This table collects mean nearest-neighbour distance and maximum zone-centre phonon frequency without LO shift for 19 crystals that contain ruthenium, each calculated with PBEsol in VASP 6.6.1. Whether each of these crystals can be made is not settled by such calculations, and some of them exist only on paper.

```
crystal,structure,mean nearest-neighbour distance (Å),"max. phonon at Γ, no LO shift (cm⁻¹)"
RuW,P4/mmm,2.73,216
NiRuSiGe,Pmn2_1,2.36,476
LaRuC,P4/nmm,2.40,490
Al2CuRu,Cmme,2.53,491
CuRu3,P4/mmm,2.62,246
TiNbRu6,P4/mmm,2.69,237
Al12CuRu,Amm2,2.56,425
Pt3Ru3W2,P-6m2,2.70,234
IrRuSiGe,P4mm,2.54,396
RhRu3,Cu3Au type,2.66,182
MnRu2Si,Heusler,2.53,308
Al5CuRuW,P4/mmm,2.62,389
TiCu4Ru,F-43m,2.49,404
TiTaCuRu,P4mm,2.63,275
Cu2AgRu,P4/mmm,2.60,240
SrHfRu4Si4,C2/m,2.47,430
NiCu2Ru,P4/mmm,2.51,265
Zr2RuN,P6_3/mmc,2.39,507
MnRuP2,P2_1/m,2.28,456
```

Crystals with a larger mean nearest-neighbour distance mostly have a lower maximum zone-centre phonon frequency without LO shift. Compare Al12CuRu with NiCu2Ru. Al12CuRu has the larger mean nearest-neighbour distance, 2.56 Å against 2.51 Å, and still its maximum zone-centre phonon frequency without LO shift of 425 cm⁻¹ is higher than the 265 cm⁻¹ of NiCu2Ru. The largest mean nearest-neighbour distance in the table belongs to RuW, at 2.73 Å, and the smallest to MnRuP2, at 2.28 Å.